**Table of density, volume per atom and bulk modulus for crystals of space group Imm2**

Listed here are 13 crystals of space group Imm2 with their density, volume per atom and bulk modulus. These are calculated values, obtained with PET-MAD-S 1.6 in UPET, not measurements.

\begin{tabular}{lrrr}
\hline
crystal & density (g/cm³) & volume per atom (Å³) & bulk modulus (GPa) \\
\hline
B5SbP4 & 3.90 & 12.762 & 159.1 \\
Ga2BP3 & 3.96 & 16.977 & 99.7 \\
Ga3AsPN & 5.16 & 17.656 & 97.4 \\
Al5P4N & 2.50 & 18.088 & 94.5 \\
Ga3As2N & 5.64 & 18.319 & 87.4 \\
Al3AsP2 & 2.83 & 21.290 & 75.1 \\
Al4GaAs2P3 & 3.26 & 21.416 & 73.5 \\
MgZn2SeS2 & 3.82 & 21.620 & 64.7 \\
Al5SbP4 & 2.86 & 22.075 & 71.6 \\
Ga3SbAsP & 5.08 & 23.803 & 62.0 \\
Cu2SiTe3 & 5.70 & 26.117 & 56.3 \\
Au2SnSe3 & 7.70 & 26.951 & 39.5 \\
AlIn2SbAs2 & 5.11 & 28.622 & 54.2 \\
\hline
\end{tabular}

Of the crystals listed, B5SbP4 has the highest bulk modulus, at 159.1 GPa, and Au2SnSe3 has the lowest bulk modulus, at 39.5 GPa. The bulk modulus and the volume per atom tend to run in opposite directions here. Where the bulk modulus is higher, the volume per atom is mostly smaller. Al5SbP4 and MgZn2SeS2 show an exception. The bulk modulus is higher for Al5SbP4 (71.6 GPa, against 64.7 GPa for MgZn2SeS2), yet the volume per atom of Al5SbP4 is larger: 22.075 Å³ against 21.620 Å³. The 8 crystals that contain phosphorus have a mean bulk modulus of 91.6 GPa. For the others the mean is 60.4 GPa.